### Mean nearest-neighbour distances for crystals of space group I4/mmm that contain indium

The mean nearest-neighbour distances given below for 9 crystals of space group I4/mmm that contain indium were obtained from PET-OMat-S calculations performed with UPET. The mean atomic mass is fixed by the chemical formula and is therefore not a result of the calculations.

\begin{tabular}{lrr}
\hline
crystal & mean atomic mass (u) & mean nearest-neighbour distance (Å) \\
\hline
InAu4Sn2Sb & 157.73 & 2.87 \\
InAg4Sn2Sb & 113.19 & 2.91 \\
InPd4Sn2Sb & 112.46 & 2.75 \\
InCuAg2 & 98.53 & 2.86 \\
Ga2In3 & 96.78 & 3.08 \\
InCu4Sn2Sb & 91.02 & 2.71 \\
V2In & 72.23 & 2.64 \\
ZnIn2F4 & 53.00 & 2.30 \\
Y2ScInN4 & 49.20 & 2.33 \\
\hline
\end{tabular}

Crystals with a larger mean nearest-neighbour distance generally also have a higher mean atomic mass, although the trend is not without exceptions. Ga2In3 and InAu4Sn2Sb provide a counterexample. The mean nearest-neighbour distance of Ga2In3 is larger (3.08 Å against 2.87 Å), but the mean atomic mass of Ga2In3 is lower (96.78 u against 157.73 u). The values of mean nearest-neighbour distance span the interval between 2.30 Å, for ZnIn2F4, and 3.08 Å, for Ga2In3.

No conclusion about the synthesis of these crystals can be drawn from calculations of this type, and some of the structures exist only on paper.